For 13 arsenic-doped crystals, change in volume per atom, substitution energy and distance to the site's neighbours were calculated with MACE-MPA-0 using MACE and are tabulated below.

```
crystal,crystal structure,defect,change in volume (%),substitution energy (eV),mean distance to neighbours (Å)
SnO2,Pa-3,"As-doped, cell of 24 atoms",10.430,6.488,2.30
SrTiO3,I4/mcm,"As-doped, cell of 40 atoms",4.549,8.223,2.32
Cu2GeS3,Imm2,"As-doped, cell of 30 atoms",0.819,0.945,2.37
Pd6Si2Ge,P-62m,"As-doped, cell of 27 atoms",1.238,0.647,2.71
ZnCdO2,R3m,"As-doped, cell of 28 atoms",3.558,4.122,2.48
GaAlP2,R3m,"As-doped, cell of 28 atoms",0.972,0.400,2.43
LaGd3O6,Pm,"As-doped, cell of 30 atoms",6.046,5.442,3.05
HfIrRu2O8,Immm,"As-doped, cell of 24 atoms",4.505,4.629,2.33
Hf4CN2,I-4m2,"As-doped, cell of 35 atoms",3.761,3.993,2.50
La2O3,P-3m1,"As-doped, cell of 30 atoms",6.949,4.961,2.98
ZrHf5N6,P2/m,"As-doped, cell of 24 atoms",4.840,4.631,2.49
HfTiSbP,P6_3mc,"As-doped, cell of 32 atoms",0.650,0.770,2.59
SiGe,R-3m,"As-doped, cell of 28 atoms",-0.314,0.110,2.47
```

Here the distance to the site's neighbours says little about the substitution energy. The distance to the site's neighbours ranges from 2.30 Å for As-doped SnO2 to 3.05 Å for As-doped LaGd3O6. As-doped SrTiO3 and As-doped HfIrRu2O8 have nearly the same distance to the site's neighbours (2.32 Å and 2.33 Å) but a clearly different substitution energy (8.223 eV and 4.629 eV).

Defect energies are for neutral defects, with atoms exchanged with the pure elements.